Table of maximum zone-centre phonon frequency without LO shift, density and elastic constant C44 for crystals of space group P4/mmm that contain oxygen

This entry covers 12 crystals of space group P4/mmm that contain oxygen. Their maximum zone-centre phonon frequency without LO shift, density and elastic constant C44 were calculated with PET-OMat-S, using UPET 0.3.1.

```
crystal     max. phonon at Γ, no LO shift (cm⁻¹)  density (g/cm³)  C44 (GPa)
La3MnAl2O9                                   692              6.5     114.19
Ba2HfMnO6                                    632              7.2      93.50
TiVPb2O6                                     563              8.2      89.59
K2RuMoO6                                     682              5.0      88.13
Ba2ScTaO6                                    720              6.9      87.41
WTeO6                                        895              6.0      76.54
TcWO6                                        935              5.7      72.43
Sr2FePtO6                                    628              6.9      68.00
Ca2TiRuO6                                    804              4.6      64.69
TeSeO2                                       511              4.5      12.48
Ca2MgNiO6                                    715              3.7       3.06
MgCoO2                                       695              4.8       2.79
```

The highest elastic constant C44 here is 114.19 GPa, for La3MnAl2O9. The lowest is 2.79 GPa, for MgCoO2. Where the elastic constant C44 is higher, the density is mostly higher too.

Compare K2RuMoO6 with Sr2FePtO6. The elastic constant C44 of K2RuMoO6 is higher, at 88.13 GPa versus 68.00 GPa. Its density, at 5.0 g/cm³ versus 6.9 g/cm³, is lower all the same. Likewise, La3MnAl2O9 has a higher elastic constant C44 than TiVPb2O6, at 114.19 GPa compared with 89.59 GPa. Its density of 6.5 g/cm³ is nevertheless lower than the 8.2 g/cm³ of TiVPb2O6.